The table below lists the longitudinal speed of sound and formation energy of 8 crystals that contain lutetium, calculated with SevenNet-l3i5 in SevenNet. The mean atomic mass is not a result of the calculations. It follows directly from the chemical formula.

```
crystal    structure  mean atomic mass (u)  longitudinal speed of sound (km/s)  formation energy (eV/atom)
CsLuSeS         P2/m                 104.7                               3.452                      -1.749
LuTaO4        Cmc2_1                  70.0                               4.625                      -3.198
LuTaO4          Pnc2                  70.0                               4.632                      -3.264
Lu2YAlN4         R3m                  65.2                               5.889                      -1.570
LuTa2InO8         P2                  65.0                               5.265                      -2.821
Gd2LuScO6     P2_1/c                  63.0                               5.581                      -3.521
Lu2Si2O7        C2/m                  47.1                               6.251                      -3.279
LuScF6          P2/m                  41.7                               5.352                      -4.020
```

There is a general tendency for the mean atomic mass to fall as the longitudinal speed of sound rises: a higher longitudinal speed of sound mostly goes with a lower mean atomic mass. Lu2YAlN4 and LuScF6 go against this tendency. The longitudinal speed of sound is higher for Lu2YAlN4 (5.889 km/s) than for LuScF6 (5.352 km/s), whereas the mean atomic mass of Lu2YAlN4, 65.2 u, is higher than that of LuScF6, 41.7 u. At the top of the range for longitudinal speed of sound is Lu2Si2O7, with 6.251 km/s. At the bottom is CsLuSeS, with 3.452 km/s.